Using the unnamed code with PBEsol, the band gap, formation energy and mean nearest-neighbour distance were calculated for 10 crystals of space group R3m that contain selenium, and the table below gives the values.

| crystal | band gap (eV) | formation energy (eV/atom) | mean nearest-neighbour distance (Å) |
|---|---|---|---|
| Zn5Se4S | 1.275 | -0.694 | 2.400 |
| CaAl4As4Se | 1.114 | -0.627 | 2.487 |
| Cd5Se4S | 0.504 | -0.578 | 2.598 |
| ZnCd4Te4Se | 0.390 | -0.406 | 2.702 |
| Pb5Te2Se2S | 0.352 | -0.468 | 3.062 |
| InPbAsSe | 0.275 | -0.151 | 2.721 |
| Zn4HgTe2Se3 | 0.000 | -0.453 | 2.509 |
| ZnHg4Te4Se | 0.000 | -0.191 | 2.712 |
| Al4TeSeC2 | 0.000 | -0.087 | 2.107 |
| Hg5Se4S | 0.000 | -0.201 | 2.621 |

Of all the entries, Pb5Te2Se2S reaches the largest mean nearest-neighbour distance and Al4TeSeC2 the smallest mean nearest-neighbour distance, at 3.062 Å and 2.107 Å respectively. Here, formation energy and mean nearest-neighbour distance vary without any clear connection between them.